## Calculated band gaps for crystals that contain chlorine

The values of band gaps shown here for 14 crystals that contain chlorine come from MS2 calculations carried out in VASP 6.6.1. Before these calculations, all structures had been relaxed using r2SCAN. The mean atomic mass was worked out from the formula of each crystal, not from the calculations.

```
crystal       structure  band gap (eV)  mean atomic mass (u)
Cs2Pb2Br3Cl3       Pmm2          2.002                 102.6
Tl2PtCl6          Fm-3m          1.917                  90.7
Tl2WCl6           Fm-3m          0.000                  89.5
CsTlCl3           Fm-3m          1.129                  88.7
Cs2Ba2Br3Cl3       Pmm2          4.841                  88.7
Cs2Sn2Br3Cl3       Pmm2          0.984                  84.9
CsRbTl2Cl6        F-43m          1.086                  84.0
Cs2Cd2Br3Cl3       Pmm2          1.556                  83.7
Tl2MoCl6          Fm-3m          0.000                  79.7
RbTlCl3           Fm-3m          1.046                  79.2
Cs2Ca2Br3Cl3       Pmm2          5.442                  69.2
RbCl          rock salt          5.584                  60.5
K2PtCl6           Fm-3m          2.158                  54.0
LiGaPdCl6         P-31c          0.000                  44.0
```

There is no clear trend linking the mean atomic mass to the band gap in this set. The mean band gap is 0.863 eV for the 6 crystals that contain thallium and 2.821 eV for all the others.